**Computed mean nearest-neighbour distances of crystals with the zinc-blende structure**

Collected below are the mean nearest-neighbour distances of 14 crystals with the zinc-blende structure, obtained from PET-OMat-S+D3(BJ) calculations carried out with UPET. Unlike the other columns, the mean atomic mass requires no calculation, since it is fixed by the formula.

<table>
<tr><th>crystal</th><th>mean nearest-neighbour distance (Å)</th><th>mean atomic mass (u)</th></tr>
<tr><td>BN</td><td>1.5605</td><td>12.4</td></tr>
<tr><td>SiC</td><td>1.8815</td><td>20.0</td></tr>
<tr><td>AlN</td><td>1.8926</td><td>20.5</td></tr>
<tr><td>BeS</td><td>2.0857</td><td>20.5</td></tr>
<tr><td>ScN</td><td>2.1032</td><td>29.5</td></tr>
<tr><td>GaN</td><td>1.9556</td><td>41.9</td></tr>
<tr><td>BAs</td><td>2.0664</td><td>42.9</td></tr>
<tr><td>InN</td><td>2.1715</td><td>64.4</td></tr>
<tr><td>BSb</td><td>2.2616</td><td>66.3</td></tr>
<tr><td>CsF</td><td>2.8535</td><td>76.0</td></tr>
<tr><td>CuI</td><td>2.5801</td><td>95.2</td></tr>
<tr><td>HfC</td><td>2.1660</td><td>95.3</td></tr>
<tr><td>CdTe</td><td>2.8256</td><td>120.0</td></tr>
<tr><td>HgSe</td><td>2.6770</td><td>139.8</td></tr>
</table>

- The largest mean nearest-neighbour distance in the table, 2.8535 Å, belongs to CsF, whereas BN has the smallest, 1.5605 Å.
- Where the mean atomic mass is higher, the mean nearest-neighbour distance is usually larger too.
- A comparison of GaN with BeS runs the other way. With 41.9 u against 20.5 u, the mean atomic mass of GaN is higher, while its mean nearest-neighbour distance, 1.9556 Å against 2.0857 Å, is smaller.
- A further exception is provided by BAs and ScN. Although BAs has the higher mean atomic mass (42.9 u against 29.5 u), its mean nearest-neighbour distance is smaller than that of ScN (2.0664 Å against 2.1032 Å).
- Down the group, the mean nearest-neighbour distance climbs without interruption: BN 1.5605 Å, AlN 1.8926 Å, GaN 1.9556 Å, InN 2.1715 Å.